## Computed density of states near the Fermi level and lattice parameter a for crystals of space group P-62m that contain germanium

For 17 crystals of space group P-62m that contain germanium, we calculate the density of states near the Fermi level and lattice parameter a with r2SCAN, running the calculations in VASP 6.6.1, and collect the results in the table below.

| crystal | DOS within 0.2 eV of the Fermi level (states/eV per atom) | a (Å) |
|---|---|---|
| Zr6NiGe2 | 1.03 | 7.55 |
| YAgGe | 0.10 | 7.14 |
| CaAgGe | 0.48 | 7.09 |
| Mg2Ge | 0.18 | 7.06 |
| TiWGe | 0.76 | 7.03 |
| ScRuGe | 0.26 | 6.96 |
| TiReGe | 0.21 | 6.90 |
| ScAgGe | 0.16 | 6.89 |
| TiPdGe | 0.49 | 6.59 |
| HfRhGe | 0.58 | 6.57 |
| HfFeGe | 0.57 | 6.49 |
| Ti3Pd3Si2Ge | 0.49 | 6.45 |
| Pd3Pt3Si2Ge | 0.18 | 6.45 |
| Hf3Cu4Ge2 | 0.30 | 6.33 |
| TiCoGe | 0.59 | 6.17 |
| Cu2Ge | 0.28 | 6.10 |
| Ti3Co3Si2Ge | 0.69 | 6.00 |

The lattice parameter a ranges from 6.00 Å for Ti3Co3Si2Ge up to 7.55 Å for Zr6NiGe2. We find no obvious pattern linking the density of states near the Fermi level to the lattice parameter a across the table. The 3 crystals that contain silicon have a mean lattice parameter a of 6.30 Å, while the others average 6.78 Å.